Crystals that contain silicon: effective hole mass, band gap and effective electron mass

We use VASP to calculate, with PBEsol, the effective hole mass, band gap and effective electron mass of 12 crystals that contain silicon. The table collects the results. PBE supplies the relaxed structures on which these calculations rest.

| crystal | hole mass (mₑ) | band gap (eV) | electron mass (mₑ) |
|---|---|---|---|
| TiNiSi (half-Heusler) | 1.1 | 0.73 | 0.9 |
| Si2SnC3 (Cm) | 0.4 | 0.83 | 0.3 |
| Hf3Si3N8 (R-3m) | 0.7 | 1.30 | 0.5 |
| TiSiO4 (I4_1md) | 1.6 | 1.50 | 1.9 |
| Li2CdSiTe4 (I-4) | 0.4 | 1.62 | 0.6 |
| Ti3Si3N8 (P-6) | 1.7 | 1.84 | 1.2 |
| HfSiGeSnO8 (P-1) | 1.6 | 1.85 | 0.3 |
| Li4SiGeS6 (Cm) | 1.8 | 2.23 | 0.8 |
| Na4SiGeS6 (Cm) | 1.5 | 2.27 | 1.4 |
| HfSi4GeN8 (Pm) | 1.2 | 2.67 | 0.7 |
| Mg4SiGe3N8 (P1) | 1.8 | 2.87 | 0.3 |
| Mg4Si3GeN8 (P1) | 1.6 | 3.47 | 0.3 |

We see no clear link between the band gap and the effective electron mass here. The 3 crystals that contain titanium have a mean effective electron mass of 1.3 mₑ, while the others average 0.6 mₑ.